# Crystals of three elements and their calculated elastic constant C13, minimum optical phonon frequency and elastic constant C11

The table below lists the elastic constant C13, minimum optical phonon frequency and elastic constant C11 of 14 crystals of three elements, calculated with PET-OMat-S in UPET.

| crystal | structure | C13 (GPa) | min. optical phonon at Γ (cm⁻¹) | C11 (GPa) |
|---|---|---|---|---|
| TiNbC | P3m1 | 85 | 201.6 | 337.33 |
| VWN2 | P-3m1 | 210 | 174.1 | 571.84 |
| Na3BiO4 | I-42m | 35 | 135.3 | 51.35 |
| TiCo2W | P4/mmm | 188 | 132.2 | 342.77 |
| TiNi6Si4 | P-6m2 | 145 | 130.5 | 267.35 |
| Sc2AsN | P3m1 | 74 | 90.5 | 91.38 |
| CoNiGe4 | R-3m | 104 | 74.4 | 165.02 |
| InPdSn | P3m1 | 32 | 67.4 | 92.49 |
| AlCoAg2 | P3m1 | 69 | 54.3 | 152.61 |
| HgSnSe2 | R-3m | 40 | 40.0 | 68.67 |
| CsNaAu2 | P4/mmm | 7 | 36.3 | 24.62 |
| TaCoW | P3m1 | 142 | 28.6 | 275.16 |
| Pt6Si2Ge | P-62m | 164 | -72.3 | 167.65 |
| RuMoN2 | P-3m1 | 240 | -227.2 | 379.59 |

RuMoN2 shows the lowest minimum optical phonon frequency (-227.2 cm⁻¹), and TiNbC the highest (201.6 cm⁻¹). Within this table, knowing the elastic constant C11 of a crystal tells one little about its minimum optical phonon frequency. For clarity, a negative value in the frequency column should be read as an imaginary frequency, which means the structure is not stable as given.